Change in volume per atom, distance to the site's neighbours and gap between filled and empty levels of point defects in crystals that contain oxygen

For 9 point defects in crystals that contain oxygen I calculated the change in volume per atom, distance to the site's neighbours and gap between filled and empty levels with r2SCAN in VASP. The results are in the table that follows.

```
crystal,crystal structure,defect,change in volume (%),mean distance to neighbours (Å),gap between filled and empty levels (eV)
YVO4,I4_1/amd,"Nb-doped, cell of 36 atoms",1.582,1.834,3.41
TiGeO4,Cmmm,6.25% N,1.106,1.974,1.78
LuYTa2O8,C2,12.5% N,1.609,2.007,1.16
TaNbO5,P2/m,5% As,-0.668,2.653,1.15
AlCuO2,R-3m,"Mn-doped, cell of 28 atoms",0.839,1.908,0.49
Mg4Zn3O7,R3m,8.33% Ag,1.928,2.260,0.34
LaAlO3,Imma,25% Ca,-1.431,2.675,0.00
TaAlO4,Pbcn,3.12% Cl,2.091,2.342,0.00
SrSiO3,cubic perovskite,"Lu-doped, cell of 40 atoms",1.419,2.531,0.00
```

I see a tendency for the gap between filled and empty levels to run against the distance to the site's neighbours: where the distance to the site's neighbours is larger, the gap between filled and empty levels is mostly smaller. I find that LuYTa2O8 with 12.5% N and Mn-doped AlCuO2 break the tendency. LuYTa2O8 with 12.5% N has the larger distance to the site's neighbours (2.007 Å to 1.908 Å), while its gap between filled and empty levels, 1.16 eV, is larger than that of Mn-doped AlCuO2, 0.49 eV. Averaged over the 3 crystals that contain aluminium, the gap between filled and empty levels is 0.16 eV, against 1.31 eV for the rest.